Calculated minimum optical phonon frequency, formation energy and mean nearest-neighbour distance of crystals of space group Cm

We calculated the minimum optical phonon frequency, formation energy and mean nearest-neighbour distance of 14 crystals of space group Cm with PET-OMAD-S, using UPET, and collect the results in the table below.

| crystal | min. optical phonon at Γ (cm⁻¹) | formation energy (eV/atom) | mean nearest-neighbour distance (Å) |
|---|---|---|---|
| AlInBN3 | -221 | -0.5759 | 1.7143 |
| Cd2Hg6SeS7 | 15 | -0.2978 | 2.5417 |
| Mg3Cd5Te8 | 22 | -0.5443 | 2.7957 |
| Ag2HgSnSe3S | 23 | -0.2106 | 2.5175 |
| ZnCdHgSe3 | 30 | -0.4710 | 2.5088 |
| Si5Ge6Sn | 46 | 0.0345 | 2.4077 |
| In2Ag2Sb | 48 | 0.0617 | 2.9101 |
| Al3GaSbAs3 | 55 | -0.3203 | 2.4756 |
| Al6SbAs3P2 | 58 | -0.4093 | 2.4222 |
| In2Ag2Si | 59 | 0.1635 | 2.7702 |
| Al4SbAsP2 | 62 | -0.3786 | 2.4167 |
| Al3Ga3SbN5 | 75 | -0.5551 | 1.9602 |
| Ti2Nb2MoN5 | 91 | -1.3230 | 2.1094 |
| Ta3WC2N2 | 142 | -0.7955 | 2.1957 |

Values of the formation energy span the interval between -1.3230 eV/atom, found for Ti2Nb2MoN5, and 0.1635 eV/atom, found for In2Ag2Si. The mean nearest-neighbour distance and the formation energy are positively correlated: where the mean nearest-neighbour distance is larger, the formation energy is usually higher too. For Mg3Cd5Te8 and Si5Ge6Sn the trend is reversed: Mg3Cd5Te8 has the larger mean nearest-neighbour distance of the two (2.7957 Å against 2.4077 Å), while its formation energy is lower (-0.5443 eV/atom against 0.0345 eV/atom). The mean formation energy is -0.8124 eV/atom among the 4 crystals that contain nitrogen and -0.2372 eV/atom among the remaining ones. The phonon frequencies listed in the table follow the usual convention, in which an imaginary frequency is reported as a negative number. Any such value implies that the structure is unstable in this form.